The following 8 nitrogen vacancies were calculated with PBEsol, using VASP 6.6.1. For each crystal the table shows the outward shift of the neighbours and maximum shift of a host atom.

| crystal | crystal structure | defect | mean outward shift of neighbours (Å) | max. shift of a host atom (Å) |
|---|---|---|---|---|
| Ta2N | P-31m | N vacancy (site 1 of 2), cell of 26 atoms | -0.004 | 0.0 |
| Al5GaN6 | P3m1 | N vacancy (site 1 of 6), cell of 47 atoms | -0.012 | 0.0 |
| ZrN | rock salt | N vacancy, cell of 31 atoms | 0.051 | 0.1 |
| ScAlInN3 | P3m1 | N vacancy (next to 3 In and 1 Sc), cell of 47 atoms | -0.086 | 0.1 |
| TiVCN | R3m | N vacancy, cell of 27 atoms | 0.093 | 0.1 |
| AlInBN3 | Cm | N vacancy (site 5 of 6), cell of 35 atoms | 0.006 | 0.2 |
| AlB2PN2 | Imm2 | N vacancy (next to 4 B), cell of 29 atoms | 0.236 | 0.3 |
| NaNO3 | R-3c | N vacancy, cell of 39 atoms | -0.362 | 1.1 |

Of all the crystals listed, the N vacancy in AlB2PN2 has the largest outward shift of the neighbours, at 0.236 Å. The smallest value belongs to the N vacancy in NaNO3, at -0.362 Å. In this table there is no clear relation between the outward shift of the neighbours and the maximum shift of a host atom.